## Calculated electron affinity and band gap for films with (110) faces

The table lists the electron affinity and band gap of 7 films with (110) faces, calculated with HSEsol in VASP. The calculations used structures previously relaxed with r2SCAN.

| crystal | crystal structure | film | electron affinity (eV) | band gap (eV) |
|---|---|---|---|---|
| Hf2InPt2Sb(110) | I-42d | 4.5 Å | 3.93 | 0.3 |
| HfSi2C3(110) | Cmc2_1 | 14.9 Å | 3.09 | 1.0 |
| AlAs(110) | zinc blende | 14.1 Å | 4.35 | 1.5 |
| InCuSe2(110) | I-42d | 6.1 Å | 4.36 | 1.6 |
| CuI(110) | zinc blende | 19.0 Å | 2.96 | 2.7 |
| SiGe(110) | zinc blende | 3.9 Å, H-capped | 2.61 | 2.9 |
| BiVO4(110) | I4_1/amd | 10.3 Å | 4.89 | 3.7 |

Among the entries, the largest electron affinity belongs to BiVO4(110), at 4.89 eV, and the smallest to SiGe(110), at 2.61 eV. In this set, band gap and electron affinity do not appear to be related in any clear way.